Using r2SCAN in the unnamed plane-wave code, we calculated the density of states near the Fermi level and maximum atomic spin moment of 10 crystals that contain ruthenium, and the results are collected in the table below. The structures used here come from an earlier relaxation with PBEsol, a different method from the one used for the values. The mean atomic mass needs no calculation of this kind, as it follows from the formula alone.

| crystal | DOS within 0.2 eV of the Fermi level (states/eV per atom) | max. spin moment of an atom (μB) | mean atomic mass (u) |
|---|---|---|---|
| Ni6PtRu (Pmm2) | 1.18 | 1.48 | 81.0 |
| SrRu2PbO6 (I-42m) | 0.27 | 1.09 | 59.3 |
| SrRuO3 (cubic perovskite) | 0.23 | 1.14 | 47.3 |
| Co4Ru (C2/m) | 0.80 | 1.94 | 67.4 |
| Sr2TiRuO6 (I4/m) | 0.20 | 1.12 | 42.0 |
| Fe2Ni3Ru3 (Pmmm) | 0.79 | 2.89 | 73.9 |
| CoCu2Ru (P3m1) | 0.65 | 1.89 | 71.8 |
| RuPbO3 (cubic perovskite) | 0.28 | 1.12 | 71.3 |
| Mn3PtRu2Sb3 (P3m1) | 0.61 | 3.87 | 103.0 |
| Sr2RuGeO6 (I4/m) | 0.30 | 1.10 | 44.5 |

For maximum atomic spin moment, Mn3PtRu2Sb3 sits at the upper end of the table with 3.87 μB and SrRu2PbO6 at the lower end with 1.09 μB. A larger maximum atomic spin moment tends to go with a higher mean atomic mass in this table.

The trend is not without exceptions. The maximum atomic spin moment of Sr2TiRuO6 is larger than that of SrRu2PbO6, 1.12 μB compared with 1.09 μB, but the mean atomic mass of Sr2TiRuO6 is lower: 42.0 u against 59.3 u. A similar maximum atomic spin moment need not mean a similar mean atomic mass. RuPbO3 and Sr2RuGeO6 are all but level on maximum atomic spin moment, at 1.12 μB and 1.10 μB, but their mean atomic mass comes to 71.3 u and 44.5 u respectively. If the table is split in two, the 5 crystals that contain oxygen average 1.11 μB in maximum atomic spin moment, while the remaining ones average 2.41 μB. Whether all of these crystals can be made is a question that calculations of this sort leave open. Some have never existed outside a computer.